Current results on minimum direct gaps for crystals that contain hafnium

In this round I calculated minimum direct gaps for 8 crystals that contain hafnium using GPAW with r2SCAN, and I list the values here. The starting point was a set of structures relaxed earlier with rev-vdW-DF2. The mean atomic mass column is taken from the formulas and not from any of the runs.

```
crystal   structure  mean atomic mass (u)  minimum direct gap (eV)
ZrHfSeS3       P3m1                 74.14                     1.34
HfSnO3          R-3                 69.04                     3.57
HfS2       P6_3/mmc                 80.87                     1.22
ZrHfSe4       P-3m1                 97.60                     1.36
Hf2TiSe6      P-3m1                 97.63                     0.38
Hf4Se7S        P3m1                108.23                     1.54
HfSe2     CdI2 type                112.14                     1.75
HfSeS          P3m1                 96.51                     1.89
```

I find the largest minimum direct gap for HfSnO3, at 3.57 eV, and the smallest minimum direct gap for Hf2TiSe6, at 0.38 eV. In this table, the minimum direct gap and the mean atomic mass show no clear connection.